Here we have 18 crystals of three elements. For each one the table gives the shear modulus and bulk modulus. These are calculated values, from rev-vdW-DF2 runs in VASP 6.6.1.

```json
[
  {"crystal": "HfPtSi", "structure": "half-Heusler", "shear modulus (GPa)": 66.14, "bulk modulus (GPa)": 168.1},
  {"crystal": "PtTeO", "structure": "P3m1", "shear modulus (GPa)": 22.41, "bulk modulus (GPa)": 109.6},
  {"crystal": "Al5BN6", "structure": "P-62m", "shear modulus (GPa)": 46.74, "bulk modulus (GPa)": 103.4},
  {"crystal": "BSbN2", "structure": "P-3m1", "shear modulus (GPa)": 35.95, "bulk modulus (GPa)": 69.1},
  {"crystal": "W3SeS5", "structure": "Cm", "shear modulus (GPa)": 40.12, "bulk modulus (GPa)": 57.0},
  {"crystal": "TaCrS4", "structure": "P-6m2", "shear modulus (GPa)": 31.49, "bulk modulus (GPa)": 55.0},
  {"crystal": "ReSeS", "structure": "P-3m1", "shear modulus (GPa)": 24.36, "bulk modulus (GPa)": 47.0},
  {"crystal": "TiTaS4", "structure": "P-3m1", "shear modulus (GPa)": 34.66, "bulk modulus (GPa)": 46.9},
  {"crystal": "TaPtSe4", "structure": "P-3m1", "shear modulus (GPa)": 24.69, "bulk modulus (GPa)": 40.5},
  {"crystal": "TaWTe4", "structure": "P-6m2", "shear modulus (GPa)": 27.65, "bulk modulus (GPa)": 39.0},
  {"crystal": "Sb4TeSe5", "structure": "Cm", "shear modulus (GPa)": 22.72, "bulk modulus (GPa)": 36.5},
  {"crystal": "SnSeS", "structure": "P-3m1", "shear modulus (GPa)": 19.73, "bulk modulus (GPa)": 33.0},
  {"crystal": "Bi2Te2S", "structure": "R-3m", "shear modulus (GPa)": 19.57, "bulk modulus (GPa)": 31.7},
  {"crystal": "AlIn3Se4", "structure": "Cm", "shear modulus (GPa)": 14.85, "bulk modulus (GPa)": 26.1},
  {"crystal": "Mg3I5Cl", "structure": "P31m", "shear modulus (GPa)": 9.85, "bulk modulus (GPa)": 17.4},
  {"crystal": "Si2Te3S", "structure": "P1", "shear modulus (GPa)": 6.63, "bulk modulus (GPa)": 13.2},
  {"crystal": "Be2Br3Cl", "structure": "Cm", "shear modulus (GPa)": 7.37, "bulk modulus (GPa)": 12.2},
  {"crystal": "BaIBr", "structure": "P3m1", "shear modulus (GPa)": 5.09, "bulk modulus (GPa)": 12.1}
]
```

The bulk modulus and the shear modulus tend to rise together in this table. A crystal with a higher bulk modulus will most often have a higher shear modulus. A few may break the pattern. The trend does not hold for every pair. Compare PtTeO with TiTaS4. The bulk modulus of PtTeO is 109.6 GPa, that of TiTaS4 is 46.9 GPa. But the shear modulus of PtTeO is lower, at 22.41 GPa against 34.66 GPa. Split the table in two. The 3 crystals that contain platinum have a mean shear modulus of 37.75 GPa. The others have a mean of 23.12 GPa.